This entry collects gap between filled and empty levels, outward shift of the neighbours and maximum shift of a host atom for 6 point defects in crystals that contain sulfur. The values come from PBEsol calculations carried out in VASP.

```
crystal      crystal structure                                                   defect  gap between filled and empty levels (eV)  mean outward shift of neighbours (Å)  max. shift of a host atom (Å)
Zn6TeSeS4                 P3m1         Te-on-S antisite (site 4 of 4), cell of 36 atoms                                     0.340                                  0.22                           0.22
Na2SO4                    Cmcm               Na vacancy (4-fold site), cell of 27 atoms                                     0.000                                  0.06                           0.12
W2SeS3                       –  Se-on-S antisite (site 2 of 3), sheet, cell of 36 atoms                                     1.830                                  0.00                           0.05
Pb2SeS                    Pmm2                       S-on-Se antisite, cell of 32 atoms                                     0.171                                 −0.05                           0.06
Zn3Cd3Se2S4               P3m1               Cd vacancy (site 3 of 3), cell of 35 atoms                                     0.000                                 −0.25                           0.30
Hg2SeS                    P3m1      Hg vacancy (next to 1 S and 3 Se), cell of 35 atoms                                     0.000                                 −0.29                           0.33
```

On the whole, the maximum shift of a host atom tends to be smaller where the gap between filled and empty levels is larger. The tendency does not hold for the Te-on-S antisite in Zn6TeSeS4 and the Na vacancy in Na2SO4. Although the Te-on-S antisite in Zn6TeSeS4 has a larger gap between filled and empty levels (0.340 eV, against 0.000 eV for the Na vacancy in Na2SO4), its maximum shift of a host atom of 0.22 Å is larger than the 0.12 Å of the Na vacancy in Na2SO4.